The density and longitudinal speed of sound of crystals that contain sulfur

What follows is a table of 7 crystals that contain sulfur together with their density and longitudinal speed of sound. The values are not measured but calculated, using SevenNet-0 as implemented in SevenNet.

| crystal | density (g/cm³) | longitudinal speed of sound (km/s) |
|---|---|---|
| Pb4Se3S (Pm-3m) | 7.769 | 3.013 |
| Pb2SeS (P-3m1) | 7.629 | 3.093 |
| Ni2SeS (P3m1) | 5.609 | 4.062 |
| Zn4S3O (P-43m) | 4.309 | 5.035 |
| LiNbS2 (P-6m2) | 4.243 | 4.535 |
| CaZn6CdS8 (P-42m) | 3.746 | 4.918 |
| Mg3Se2S (P3m1) | 2.835 | 5.009 |

Of the crystals listed, Zn4S3O has the highest longitudinal speed of sound, 5.035 km/s, and Pb4Se3S the lowest, at 3.013 km/s. A tendency can be seen between the two properties, in that a higher density usually comes with a lower longitudinal speed of sound. Compare Zn4S3O and CaZn6CdS8. Although the density of Zn4S3O is higher (4.309 g/cm³ against 3.746 g/cm³), its longitudinal speed of sound (5.035 km/s) is higher than the 4.918 km/s of CaZn6CdS8.